Computed mean nearest-neighbour distance and surface energy for a set of films that contain indium

Listed below are 13 films that contain indium together with their mean nearest-neighbour distance and surface energy. Each value comes from a calculation with MACE-MPA-0 in MACE.

| crystal | crystal structure | film | mean nearest-neighbour distance (Å) | surface energy (J/m²) |
|---|---|---|---|---|
| GaIn3Te2Se2(100) | C2 | 12.2 Å | 2.72 | 0.10 |
| InBi(110) | zinc blende | 4.8 Å | 2.93 | 0.24 |
| Al3InAs4(100) | I4/mmm | 13.4 Å | 2.61 | 0.25 |
| In2SbAs(11-20) | P3m1 | 6.8 Å | 2.69 | 0.37 |
| AlIn2SbAs2(11-20) | P3m1 | 6.6 Å | 2.58 | 0.40 |
| Ga3InSbAs3(010) | Cm | 6.3 Å | 2.51 | 0.46 |
| Ga2In3As2P3(11-20) | R3m | 8.2 Å | 2.49 | 0.50 |
| In3As2N(100) | Imm2 | 6.0 Å | 2.31 | 0.51 |
| In4Ni(110) | Ccce | 11.1 Å | 2.62 | 0.57 |
| In2Si2O7(110) | C2/m | 15.4 Å | 1.74 | 0.80 |
| ScInCdO4(11-20) | R3m | 7.0 Å | 2.09 | 0.90 |
| In2Ni2Au(11-20) | P3m1 | 6.4 Å | 2.59 | 0.92 |
| In2O3(0001) | R-3c | 7.3 Å | 2.09 | 1.07 |

The surface energy ranges from 0.10 J/m² for GaIn3Te2Se2(100) to 1.07 J/m² for In2O3(0001). The mean nearest-neighbour distance and the surface energy mostly move in opposite directions. A crystal with a larger mean nearest-neighbour distance usually has a lower surface energy. Comparing In2Ni2Au(11-20) with In3As2N(100) shows an exception. The mean nearest-neighbour distance of In2Ni2Au(11-20) is larger (2.59 Å against 2.31 Å), while its surface energy is higher (0.92 J/m² against 0.51 J/m²).